**Point defects in crystals that contain tellurium: gap between filled and empty levels and defect formation energy**

The gap between filled and empty levels and defect formation energy tabulated here were calculated for 11 point defects in crystals that contain tellurium. The calculations used rev-vdW-DF2 and were run in Quantum ESPRESSO 7.5.

| crystal | crystal structure | defect | gap between filled and empty levels (eV) | defect formation energy (eV) |
|---|---|---|---|---|
| GeBiSbTe4 | R3m | Te-on-Sb antisite, cell of 28 atoms | 0.0 | 0.87 |
| Ge2Sb2Te5 | P-3m1 | Te-on-Sb antisite, cell of 36 atoms | 0.0 | 0.87 |
| GeSb2Te3Se | R3m | Li interstitial, cell of 29 atoms | 0.0 | -0.77 |
| Mo4Te3Se2S3 | Cm | Mo vacancy (next to 1 S, 2 Se and 3 Te), cell of 23 atoms | 0.0 | 3.42 |
| Ge2As2Te5 | P-3m1 | Te-on-As antisite, cell of 36 atoms | 0.0 | 0.57 |
| Mo4TeSe5S2 | P3m1 | S-on-Se antisite (site 2 of 5), cell of 36 atoms | 0.1 | -0.53 |
| GeBi2Sb2Te7 | P3m1 | Sb-on-Bi antisite (site 2 of 2), cell of 36 atoms | 0.3 | 0.24 |
| W2Mo2Te5S3 | Pm | Te-on-S antisite (site 2 of 3), cell of 24 atoms | 0.4 | 1.23 |
| W2TeSe3 | P3m1 | Te vacancy, cell of 23 atoms | 0.5 | 1.89 |
| Ge4TeSe2S | Pm | Te-on-Se antisite (site 2 of 2), cell of 32 atoms | 0.6 | 0.45 |
| Mo2TeSe3 | P3m1 | Se-on-Te antisite, cell of 24 atoms | 0.7 | -0.86 |

The 4 crystals that contain antimony have a mean gap between filled and empty levels of 0.1 eV, against 0.3 eV for the rest. No clear relationship between the defect formation energy and the gap between filled and empty levels emerges from this table. The defects considered carry no charge. Their energies assume that atoms are exchanged with the pure elements.